A table of crystals that contain palladium with their formation energy and volume per atom

Here are 9 crystals that contain palladium together with their formation energy and volume per atom. These values are calculated, not measured: the method is LDA, and the program is Quantum ESPRESSO. The mean atomic mass needs no calculation of the electronic structure. The formula is enough to give it.

```
crystal    structure  formation energy (eV/atom)  volume per atom (Å³)  mean atomic mass (u)
TaPd          P4/nmm                      -0.380                15.749                 143.7
Ag3Pd     Cu3Au type                      -0.051                15.512                 107.5
AgPd3     Cu3Au type                      -0.015                14.605                 106.8
In2Pd8Se      P4/mmm                      -0.433                15.465                 105.5
TiPd3     Cu3Au type                      -0.701                14.120                  91.8
LiCdPdSn       F-43m                      -0.503                16.451                  86.1
NiPd            R-3m                       0.085                12.367                  82.6
Al3Pd2         P-3m1                      -0.820                15.395                  58.8
PdS2            Pbca                      -0.432                17.583                  56.8
```

Comparing formation energy with volume per atom, we find no clear relation between the two in this table. Reading down the volume per atom column, PdS2 has the largest value at 17.583 Å³, and NiPd has the smallest at 12.367 Å³.